### Computed lattice parameter a and density across crystals with the rutile structure

We calculate lattice parameter a and density for 10 crystals with the rutile structure with PET-OMat-S+D3(BJ), using UPET, and list them below. The mean atomic mass is not a calculated result. It follows from the formula.

```json
[
  {"crystal": "SnO2", "mean atomic mass (u)": 50, "a (Å)": 4.8034, "density (g/cm³)": 6.72},
  {"crystal": "Se2C", "mean atomic mass (u)": 57, "a (Å)": 5.5371, "density (g/cm³)": 3.14},
  {"crystal": "GeO2", "mean atomic mass (u)": 35, "a (Å)": 4.4570, "density (g/cm³)": 6.04},
  {"crystal": "SI2", "mean atomic mass (u)": 95, "a (Å)": 7.7914, "density (g/cm³)": 4.22},
  {"crystal": "HfSe2", "mean atomic mass (u)": 112, "a (Å)": 6.3586, "density (g/cm³)": 7.29},
  {"crystal": "Na2S", "mean atomic mass (u)": 26, "a (Å)": 6.0546, "density (g/cm³)": 1.62},
  {"crystal": "ZnF2", "mean atomic mass (u)": 34, "a (Å)": 4.7612, "density (g/cm³)": 4.77},
  {"crystal": "SiS2", "mean atomic mass (u)": 31, "a (Å)": 5.5148, "density (g/cm³)": 3.01},
  {"crystal": "SiO2", "mean atomic mass (u)": 20, "a (Å)": 4.2048, "density (g/cm³)": 4.21},
  {"crystal": "TeI2", "mean atomic mass (u)": 127, "a (Å)": 8.4167, "density (g/cm³)": 4.42}
]
```

The lattice parameter a ranges from 4.2048 Å for SiO2 to 8.4167 Å for TeI2. Crystals with a higher mean atomic mass tend to have a larger lattice parameter a as well.

Exceptions exist, among them SnO2 and Na2S. The mean atomic mass of SnO2 is higher (50 u versus 26 u), while its lattice parameter a is smaller (4.8034 Å versus 6.0546 Å). The lattice parameter a climbs through the series SiO2 4.2048 Å, GeO2 4.4570 Å, SnO2 4.8034 Å, one group step at a time.